Mean nearest-neighbour distance, density and formation energy of crystals that contain molybdenum

This table holds the mean nearest-neighbour distance, density and formation energy that I calculated for 15 crystals that contain molybdenum. The calculations were done with PET-OMat-S in UPET 0.3.1. I did not calculate the mean atomic mass. It is taken from the formula of each crystal.

| crystal | structure | mean nearest-neighbour distance (Å) | density (g/cm³) | mean atomic mass (u) | formation energy (eV/atom) |
|---|---|---|---|---|---|
| Mo3Si3C5 | Cm | 1.92 | 6.220 | 39.29 | 0.40 |
| TaMoB4 | P-6m2 | 1.95 | 9.314 | 53.36 | -0.51 |
| Ti3CrMo2N6 | P-6 | 2.01 | 6.330 | 39.29 | -0.90 |
| Ti2MoN3 | Immm | 2.11 | 6.626 | 38.95 | -1.26 |
| Ti4MoN5 | R-3m | 2.12 | 6.122 | 35.75 | -1.47 |
| CrMo2N3 | P-6m2 | 2.13 | 8.256 | 47.65 | -0.45 |
| MoP | WC type | 2.46 | 7.271 | 63.46 | -0.68 |
| Ta3Ir4MoSi4 | Pm | 2.48 | 14.220 | 126.67 | -0.74 |
| NbNi6Mo | Pmm2 | 2.51 | 9.302 | 67.63 | -0.20 |
| WMoSi4 | C2/m | 2.61 | 7.965 | 65.36 | -0.41 |
| Ti2Al6Mo | C222 | 2.66 | 3.998 | 39.29 | -0.18 |
| TaMo4 | Fmmm | 2.73 | 11.556 | 112.95 | -0.05 |
| TaNbW5Mo | R3m | 2.75 | 16.147 | 161.13 | -0.06 |
| WMoSb2 | P-3m1 | 2.75 | 10.018 | 130.83 | 0.53 |
| MoPb2 | P6_222 | 2.99 | 12.531 | 170.12 | 0.74 |

The largest value of density in this set, 16.147 g/cm³, is that of TaNbW5Mo. The smallest, 3.998 g/cm³, is that of Ti2Al6Mo. As a rule, the density is higher where the mean atomic mass is higher, though not in every case. Mo3Si3C5 and Ti2MoN3 are an exception. Mo3Si3C5 has the higher mean atomic mass (39.29 u against 38.95 u). Yet its density is lower, at 6.220 g/cm³ against 6.626 g/cm³. Why is Mo3Si3C5 less dense than Ti2MoN3 when its atoms are heavier? They take up more room, 10.5 Å³ per atom compared with 9.8 Å³, and density is mean atomic mass over volume per atom. For the 4 crystals that contain tantalum, the density averages 12.809 g/cm³. For all other crystals in the table it averages 7.694 g/cm³. Calculations of this kind say nothing about whether each of these crystals can be made, and some exist only on paper.